Minimum optical phonon frequency and lattice parameter c for a set of crystals of space group P-42m

For this exercise we took 6 crystals of space group P-42m and calculated their minimum optical phonon frequency and lattice parameter c with PBE, using GPAW 26.7.0. The results are in the table.

| crystal | min. optical phonon at Γ (cm⁻¹) | c (Å) |
|---|---|---|
| Si6GeSn | 82 | 5.6588 |
| Si6SnPb | 59 | 5.8552 |
| Si6SnC | 83 | 5.2621 |
| Al4SbAsP2 | 87 | 5.7470 |
| In4SbAsP2 | 50 | 6.1870 |
| AlGaIn2Sb4 | 39 | 6.4342 |

The highest minimum optical phonon frequency in the table belonged to Al4SbAsP2, with 87 cm⁻¹, and the lowest to AlGaIn2Sb4, with 39 cm⁻¹. As a rule, a larger lattice parameter c went along with a lower minimum optical phonon frequency in this table. The rule was a tendency, and it had exceptions. The trend breaks for Al4SbAsP2 and Si6GeSn. Although the lattice parameter c of Al4SbAsP2 is larger (5.7470 Å, compared with 5.6588 Å for Si6GeSn), the minimum optical phonon frequency of Al4SbAsP2 is higher (87 cm⁻¹, compared with 82 cm⁻¹).

We should add that not every crystal in this list is known to be makeable. Calculations like ours do not show this, and some of the crystals exist only on paper.